Minimum direct gap, effective electron mass and mean nearest-neighbour distance for a set of crystals of space group Cmmm that contain oxygen

Below, 7 crystals of space group Cmmm that contain oxygen are listed together with their minimum direct gap, effective electron mass and mean nearest-neighbour distance. All values were obtained from calculations with r2SCAN in VASP.

| crystal | minimum direct gap (eV) | electron mass (mₑ) | mean nearest-neighbour distance (Å) |
|---|---|---|---|
| Ca3ZnO4 | 3.6 | 0.36 | 2.31 |
| YNbO4 | 2.9 | 0.89 | 2.02 |
| TaInO4 | 3.0 | 0.72 | 2.01 |
| NbInO4 | 2.5 | 0.72 | 2.01 |
| VInO4 | 0.9 | 0.95 | 1.91 |
| WTeO6 | 1.7 | 0.38 | 1.89 |
| Si3SnO8 | 4.3 | 0.37 | 1.80 |

The effective electron mass ranges from 0.36 mₑ for Ca3ZnO4 to 0.95 mₑ for VInO4. Crystals with a larger minimum direct gap tend to have a smaller effective electron mass. The tendency is not followed by YNbO4 and WTeO6. Although the minimum direct gap of YNbO4 is larger (2.9 eV against 1.7 eV), its effective electron mass is larger than that of WTeO6 (0.89 mₑ against 0.38 mₑ). The mean effective electron mass is 0.80 mₑ among the 3 crystals that contain indium and 0.50 mₑ among the others.